# Point defects in crystals that contain indium, calculated defect formation energy and density of states near the Fermi level

For 15 point defects in crystals that contain indium, the table lists defect formation energy and density of states near the Fermi level as calculated at the PBE level in GPAW.

| crystal | crystal structure | defect | defect formation energy (eV) | DOS within 0.4 eV of the Fermi level (states/eV per atom) |
|---|---|---|---|---|
| In2BAs3 | P3m1 | In interstitial, +3% biaxial strain in the (0001) plane, cell of 25 atoms | 1.02 | 0.18 |
| In3Sb2P | P3m1 | In-on-Sb antisite (site 1 of 2), cell of 24 atoms | 1.15 | 0.18 |
| LiIn2Pt | Heusler | Li vacancy, cell of 31 atoms | 0.33 | 0.27 |
| InCu2Ag3 | P-6m2 | Cu-on-Ag antisite (next to 12 Ag), cell of 24 atoms | 0.38 | 0.29 |
| InCuAu2 | P4/mmm | In-on-Au antisite, +1% biaxial strain in the (001) plane, cell of 32 atoms | 0.54 | 0.30 |
| AlIn2P3 | P-3m1 | P vacancy (next to 6 In), cell of 23 atoms | -0.11 | 0.31 |
| AgInTe2 | R3m | In vacancy, cell of 27 atoms | 1.51 | 0.35 |
| Ga2InBi3 | P3m1 | Bi vacancy (next to 3 Ga and 1 In), cell of 23 atoms | 1.38 | 0.35 |
| InPt5As | P4/mmm | As-on-In antisite, cell of 28 atoms | 1.91 | 0.36 |
| KInSn | half-Heusler | K-on-In antisite, cell of 24 atoms | 1.29 | 0.37 |
| Mg5In | P-62m | Mg vacancy (next to 2 In and 10 Mg), cell of 35 atoms | 0.59 | 0.37 |
| Ga2InAu2 | P6_3/mmc | Au-on-In antisite, cell of 30 atoms | 0.65 | 0.38 |
| InAgAu3 | P3m1 | Au vacancy (next to 3 Ag, 6 Au and 2 In), cell of 29 atoms | 0.19 | 0.38 |
| InPdSn | P3m1 | Sn vacancy, cell of 26 atoms | 0.48 | 0.47 |
| In2Ni3S2 | R-3m | Ni-on-In antisite (6-fold site), cell of 28 atoms | 2.09 | 0.58 |

There is no evident tendency linking density of states near the Fermi level and defect formation energy among these entries.

The defect energies are for neutral defects, with atoms exchanged with the pure elements.